**Calculated mean nearest-neighbour distance, density of states near the Fermi level and formation energy for crystals that contain aluminium**

Below are the mean nearest-neighbour distance, density of states near the Fermi level and formation energy of 6 crystals that contain aluminium. Each value was computed with HSE06 in VASP 6.6.1.

| crystal | structure | mean nearest-neighbour distance (Å) | DOS within 0.2 eV of the Fermi level (states/eV per atom) | formation energy (eV/atom) |
|---|---|---|---|---|
| Al2Co | antifluorite | 2.42 | 0.47 | -0.098 |
| AlPd3 | Cu3Au type | 2.74 | 0.44 | -0.752 |
| Nb6AlSn | Pm-3 | 2.60 | 0.83 | -0.260 |
| TaAl3 | I4/mmm | 2.71 | 0.08 | -0.405 |
| Al3W | I4/mmm | 2.69 | 0.50 | -0.108 |
| Nb6AlIn | Pm-3 | 2.59 | 0.74 | -0.153 |

Sorted by formation energy, the crystals fall roughly into the reverse order by mean nearest-neighbour distance. A higher formation energy usually comes with a smaller mean nearest-neighbour distance. The tendency does not hold for Al3W and Nb6AlSn. The formation energy of Al3W, -0.108 eV/atom, is higher than that of Nb6AlSn, -0.260 eV/atom, but its mean nearest-neighbour distance, 2.69 Å, is larger than the 2.60 Å of Nb6AlSn. The formation energy ranges from -0.752 eV/atom for AlPd3 to -0.098 eV/atom for Al2Co.